For 8 crystals that contain tantalum the basal-plane Drude plasma energy, Poisson's ratio and basal-plane product of resistivity and mean free path were computed with PBE, using VASP, and the results are listed below.

```
crystal  structure  basal-plane Drude plasma energy (eV)  Poisson's ratio  basal-plane product of resistivity and mean free path (×10⁻¹⁶ Ω m²)
TaNb        P4/nmm                                 8.061            0.371                                                                  4.6
TaCu2Ru     P4/mmm                                 4.845            0.355                                                                  9.2
TiTaSi2       R-3m                                 4.506            0.344                                                                 11.4
TiTaCo2     P4/mmm                                 4.979            0.343                                                                  8.2
TaAlCo2     P4/mmm                                 4.901            0.304                                                                  8.6
TaInS2       P-6m2                                 4.055            0.288                                                                 18.1
TaN          P-62m                                 3.193            0.253                                                                 33.8
TaN      NiAs type                                 2.485            0.238                                                                 37.0
```

Of all the entries, TaNb comes out with the highest Poisson's ratio (0.371) and TaN (NiAs type) with the lowest (0.238). In most cases, a crystal whose Poisson's ratio is higher has a basal-plane product of resistivity and mean free path that is smaller. TaCu2Ru and TiTaCo2 are a case where the trend breaks. Although TaCu2Ru has the higher Poisson's ratio, at 0.355 versus 0.343, its basal-plane product of resistivity and mean free path is larger, at 9.2 ×10⁻¹⁶ Ω m² versus 8.2 ×10⁻¹⁶ Ω m².